# Density and volume per atom for crystals that contain zirconium

Calculations with PET-OMat-S in UPET supplied the density and volume per atom shown here for 6 crystals that contain zirconium. Values of mean atomic mass follow from the formula alone.

```
crystal        structure  density (g/cm³)  mean atomic mass (u)  volume per atom (Å³)
ZrRh2Sn          Heusler             9.94                 103.9                  17.4
ZrAs           rock salt             6.74                  83.1                  20.5
ZrWO2                P-6            10.03                  76.8                  12.7
La4Zr2HfO12          R-3             6.94                  58.3                  14.0
Ba4ZrHfTi2O12     I4/mmm             6.54                  55.3                  14.1
Ba2Zr2Ti3O12         R-3             5.24                  41.7                  13.2
```

Crystals with a higher mean atomic mass mostly have a higher density as well, though not without exceptions. ZrRh2Sn and ZrWO2 run against this tendency: ZrRh2Sn has the higher mean atomic mass of the two (103.9 u against 76.8 u), yet its density is lower (9.94 g/cm³ against 10.03 g/cm³). Dividing mean atomic mass by volume per atom gives density. The factor 1.6605 converts u per Å³ into g/cm³. At 10.03 g/cm³, the density of ZrWO2 is the highest listed. Ba2Zr2Ti3O12 sits at the other end with 5.24 g/cm³.